**Computed volume per atom, minimum optical phonon frequency, maximum zone-centre phonon frequency without LO shift and formation energy of crystals of space group R3m**

The following table covers 15 crystals of space group R3m. It shows their calculated volume per atom, minimum optical phonon frequency, maximum zone-centre phonon frequency without LO shift and formation energy, obtained with PBEsol in the unnamed plane-wave code.

| crystal | volume per atom (Å³) | min. optical phonon at Γ (cm⁻¹) | max. phonon at Γ, no LO shift (cm⁻¹) | formation energy (eV/atom) |
|---|---|---|---|---|
| ZnSiSb2 | 27.3 | 42 | 358.5 | 0.123 |
| CaB3C3 | 9.9 | 86 | 1227.5 | 0.037 |
| In2BiSb | 36.2 | 26 | 165.2 | −0.006 |
| HfSiC2 | 13.0 | 125 | 776.1 | −0.018 |
| AlIn6Sb4P3 | 29.7 | 22 | 315.5 | −0.088 |
| GaIn3Sb2P2 | 28.3 | 30 | 334.9 | −0.126 |
| Al7Sb6As | 28.2 | 30 | 352.2 | −0.150 |
| Ga3In2As5 | 24.9 | 34 | 260.8 | −0.239 |
| Ga5SbAs3P | 23.3 | 38 | 343.5 | −0.260 |
| Zn2CdHgTe4 | 31.1 | 21 | 184.4 | −0.310 |
| Al2Ga3SbP4 | 21.8 | 40 | 436.1 | −0.367 |
| CaPCN | 19.3 | 144 | 1806.3 | −0.399 |
| Al4CdAs4S | 23.1 | 40 | 446.1 | −0.492 |
| GaCuO2 | 11.8 | 67 | 552.0 | −1.087 |
| Ba2ClF3 | 23.5 | 49 | 299.1 | −3.544 |

For most crystals here, the minimum optical phonon frequency and the volume per atom change in opposite directions. A higher minimum optical phonon frequency usually comes with a smaller volume per atom. Not every pair fits. Compare ZnSiSb2 (minimum optical phonon frequency 42 cm⁻¹, volume per atom 27.3 Å³) with Ga5SbAs3P (minimum optical phonon frequency 38 cm⁻¹, volume per atom 23.3 Å³). The minimum optical phonon frequency is higher for ZnSiSb2, and yet the volume per atom is larger. For the volume per atom, a mean of 14.1 Å³ holds for the 3 crystals that contain carbon, and a mean of 25.8 Å³ for the others.